What follows is a table of volume per atom, static permittivity and formation energy for 8 crystals of 5 elements, computed with the unnamed code at the r2SCAN level.

| crystal | structure | volume per atom (Å³) | static relative permittivity | formation energy (eV/atom) |
|---|---|---|---|---|
| MgTiZnSnO6 | R3 | 10.9 | 17.06 | -2.4648 |
| YScAlGaN4 | Pm | 13.3 | 12.40 | -1.3903 |
| BeCu2SiSeS3 | Cm | 17.3 | 8.93 | -0.6557 |
| La2HSeSF | P-6m2 | 19.8 | 16.73 | -2.6001 |
| MgZnGaAgS4 | I-4 | 21.3 | 8.04 | -0.9896 |
| Zn2AlAgSe2S2 | Fmm2 | 22.0 | 8.77 | -0.8612 |
| Ac4AsPH4Br2 | C2/m | 22.9 | 15.27 | -1.4777 |
| MgZnAlCuTe4 | I-4 | 29.2 | 9.42 | -0.6044 |

A higher formation energy mostly goes together with a lower static permittivity in this set, with some exceptions. One departure from this trend is MgZnAlCuTe4: its formation energy of -0.6044 eV/atom is higher than that of MgZnGaAgS4 (-0.9896 eV/atom), yet its static permittivity, 9.42, is higher than the 8.04 of MgZnGaAgS4. Among the crystals listed, the highest static permittivity belongs to MgTiZnSnO6 (17.06) and the lowest static permittivity to MgZnGaAgS4 (8.04).